### Table of lattice parameter c and mean nearest-neighbour distance: crystals of space group P-6

Using CP2K at the optB88-vdW level, I obtained the lattice parameter c and mean nearest-neighbour distance of 7 crystals of space group P-6, as listed below.

| crystal | c (Å) | mean nearest-neighbour distance (Å) |
|---|---|---|
| GaPt6SiGe | 3.637 | 2.51 |
| Ta2VN3 | 2.848 | 2.05 |
| Pt6Si2Ge | 3.652 | 2.48 |
| Ta2NbN3 | 2.927 | 2.08 |
| TiTa2N3 | 2.882 | 2.07 |
| Ta2RuN3 | 2.964 | 2.06 |
| Ga2Pt6Ge | 3.714 | 2.52 |

Crystals with a larger lattice parameter c mostly have a larger mean nearest-neighbour distance as well. Not every pair follows this. For Pt6Si2Ge the lattice parameter c is 3.652 Å and for GaPt6SiGe it is 3.637 Å, so Pt6Si2Ge has the larger lattice parameter c, yet the mean nearest-neighbour distance of Pt6Si2Ge, 2.48 Å, is smaller than that of GaPt6SiGe, 2.51 Å.